**Calculated maximum shift of a host atom and outward shift of the neighbours of point defects in crystals that contain barium**

The table below lists the maximum shift of a host atom and outward shift of the neighbours of 12 point defects in crystals that contain barium. All values were calculated with PBEsol in VASP.

| crystal | crystal structure | defect | max. shift of a host atom (Å) | mean outward shift of neighbours (Å) |
|---|---|---|---|---|
| Ba2TiNbO6 | P4/mmm | O vacancy (next to 2 Ti), cell of 29 atoms | 0.15 | 0.150 |
| KBa2Nb3O9 | P-3m1 | Nb vacancy (site 1 of 2), cell of 29 atoms | 0.18 | 0.146 |
| BaPtSi3 | I4mm | Si-on-Pt antisite, cell of 25 atoms | 0.15 | 0.108 |
| Ba4Nb2O9 | P6_3/m | Ba vacancy (site 1 of 3), cell of 29 atoms | 0.24 | 0.108 |
| BaSr2Ti3O9 | P4/mmm | O vacancy (site 1 of 4), cell of 29 atoms | 0.26 | 0.096 |
| BaSr7Ti8O24 | Pm-3m | O vacancy (site 1 of 2), cell of 39 atoms | 0.28 | 0.096 |
| Ba2ZrTaO6 | Fm-3m | Ba vacancy, cell of 39 atoms | 0.08 | 0.074 |
| Ba3Sc2HfO9 | P-3m1 | Ba vacancy (site 1 of 2), cell of 29 atoms | 0.12 | 0.056 |
| BaCoO3 | P6_3/mmc | Ba vacancy, cell of 29 atoms | 0.09 | 0.052 |
| Ba3HfNb2O9 | P4/mmm | O vacancy (site 4 of 4), cell of 29 atoms | 0.03 | 0.027 |
| BaSrSi4 | P2/m | Ba vacancy, cell of 23 atoms | 0.08 | -0.054 |
| BaTe2 | I4/mcm | Ba vacancy, cell of 23 atoms | 0.12 | -0.056 |

- The largest outward shift of the neighbours in the table belongs to the O vacancy in Ba2TiNbO6, with 0.150 Å, and the smallest outward shift of the neighbours to the Ba vacancy in BaTe2, with -0.056 Å.
- Looking down the table, one sees that the maximum shift of a host atom mostly follows the outward shift of the neighbours: crystals with a larger outward shift of the neighbours usually have a larger maximum shift of a host atom.
- The trend does not hold for the O vacancy in Ba2TiNbO6 and the O vacancy in BaSr7Ti8O24. Although the O vacancy in Ba2TiNbO6 has the larger outward shift of the neighbours of the two (0.150 Å against 0.096 Å), its maximum shift of a host atom is smaller than that of the O vacancy in BaSr7Ti8O24 (0.15 Å against 0.28 Å).
- For the 9 crystals that contain oxygen, the mean outward shift of the neighbours comes to 0.089 Å. The other crystals give a mean of -0.001 Å.